**Calculated change in volume per atom and distance to the site's neighbours of point defects in crystals that contain fluorine**

The table lists the change in volume per atom and distance to the site's neighbours of 17 point defects in crystals that contain fluorine, calculated with MACE-MPA-0 in MACE.

| crystal | crystal structure | defect | change in volume (%) | mean distance to neighbours (Å) |
|---|---|---|---|---|
| KMnF3 | cubic perovskite | 25% Cu | -2.7 | 2.13 |
| CaPbF4 | R-3m | Al-doped, −1% biaxial strain in the (0001) plane, cell of 24 atoms | -1.9 | 2.25 |
| NaAuF4 | I4/mcm | Mg-doped, cell of 24 atoms | -0.8 | 1.96 |
| CaCdBiF | P4/nmm | Te-doped, cell of 32 atoms | -0.3 | 3.16 |
| BeF2 | P3_121 | B-doped, cell of 27 atoms | -0.2 | 1.43 |
| HfTeF2 | P4/mmm | V-doped, cell of 32 atoms | -0.2 | 2.11 |
| Cs2Tl2Cl3F3 | R3m | Pb-doped, cell of 30 atoms | -0.1 | 2.60 |
| NaYF4 | R-3m | 25% O | 0.0 | 2.59 |
| Na2LiF3 | P-3m1 | Mg-doped, cell of 24 atoms | 0.1 | 2.08 |
| Y4As3F3 | P2/m | 8.33% O | 0.4 | 2.02 |
| CaMgF4 | P4/mmm | Na-doped, cell of 24 atoms | 0.4 | 2.41 |
| LuF3 | P-3m1 | Zr-doped, +1.2% biaxial strain in the (0001) plane, cell of 36 atoms | 0.5 | 2.18 |
| MgF2 | rutile | 3.12% O | 1.0 | 2.02 |
| NiF2 | P4_2/mnm | Fe-doped, cell of 24 atoms | 1.5 | 2.07 |
| CsBe2BO3F2 | R32 | Ge-doped, cell of 36 atoms | 1.7 | 1.82 |
| CaClF | P4/nmm | Sr-doped, cell of 24 atoms | 2.5 | 2.50 |
| CdPtF6 | R-3 | Sn-doped, cell of 32 atoms | 4.8 | 2.00 |

The extremes of distance to the site's neighbours are Te-doped CaCdBiF with 3.16 Å and B-doped BeF2 with 1.43 Å. The distance to the site's neighbours does not follow the change in volume per atom in any evident way in these data. The 4 crystals that contain calcium have a mean distance to the site's neighbours of 2.58 Å. The others average 2.08 Å.